# Minimum direct gap and effective hole mass in a set of crystals that contain magnesium

For 11 crystals that contain magnesium, the table gives the minimum direct gap and effective hole mass. These values come from calculations with r2SCAN, carried out in Quantum ESPRESSO 7.5. For the structures themselves we relied on a previous relaxation with PBE. The column for mean atomic mass is determined by the formula alone, not by the calculations.

```
crystal    structure  mean atomic mass (u)  minimum direct gap (eV)  hole mass (mₑ)
MgH2          rutile                   8.8                    5.227           1.058
Mg2ZnCdO4         Pm                  36.3                    1.609           0.951
MgHgS2          P3m1                  72.3                    0.969           0.355
MgZnBr4         Cmmm                  68.2                    2.754           1.352
MgF2          rutile                  20.8                    7.795           3.088
SrMgZnN2        P2/c                  41.1                    1.410           0.411
MgCd2S3       P6_3mc                  57.6                    1.933           0.501
MgSiO3           R3c                  20.1                    5.786           1.832
MgZnCl4         Cmmm                  38.6                    3.984           1.573
MgO        rock salt                  20.2                    5.287           0.880
CaMgZnN2        P2/c                  31.6                    1.638           0.448
```

As a rule, though not a strict one, the crystals with a larger minimum direct gap are also those with a larger effective hole mass. One exception is MgO compared with MgZnBr4. Although the minimum direct gap of MgO is larger, at 5.287 eV against 2.754 eV, its effective hole mass of 0.880 mₑ is smaller than the 1.352 mₑ of MgZnBr4.